We calculated the band gaps of 17 crystals that contain gallium. The method was rVV10, and the runs were done in VASP. One point on the geometry. The structures come from an earlier relaxation with r2SCAN. The mean atomic mass is given by the composition. The calculations do not produce it.

| crystal | mean atomic mass (u) | band gap (eV) |
|---|---|---|
| Zr5GaSn3 (P6_3/mcm) | 98.00 | 0.00 |
| Ga4Sb3As (P3m1) | 89.89 | 0.00 |
| BaGa4Sn (P3m1) | 89.16 | 0.00 |
| Al2GaIn2Sb5 (R3m) | 96.21 | 0.00 |
| Ga4AsN3 (P3m1) | 49.48 | 0.00 |
| Nb3Ga (Pm-3n) | 87.11 | 0.00 |
| BaGa5 (P6/mmm) | 80.99 | 0.00 |
| Ga3AlAs4 (Amm2) | 66.98 | 0.51 |
| Al2GaIn2N5 (R3m) | 42.34 | 0.67 |
| GaInCdO4 (R3m) | 51.56 | 0.70 |
| AgGaS2 (R-3m) | 60.43 | 0.82 |
| Al2GaIn2P5 (R3m) | 50.82 | 0.97 |
| GaCuO2 (R-3m) | 41.32 | 0.99 |
| InGaZnO4 (R3m) | 44.85 | 1.25 |
| MgGaInO4 (R3m) | 38.98 | 2.06 |
| ScGaO3 (Cm) | 32.54 | 2.78 |
| Ga3AsP2O12 (C2) | 29.89 | 3.77 |

Group the crystals. The 6 that contain oxygen have a mean band gap of 1.93 eV. The remaining ones have a mean of 0.27 eV. The mean atomic mass and the band gap tend to go opposite ways. A higher mean atomic mass usually comes with a smaller band gap. There can be exceptions. Compare Ga3AlAs4 with Ga4AsN3. The mean atomic mass is 66.98 u for Ga3AlAs4 and 49.48 u for Ga4AsN3. The band gap is 0.51 eV for Ga3AlAs4 and 0.00 eV for Ga4AsN3. So here the trend breaks, since the band gap of Ga3AlAs4 is larger.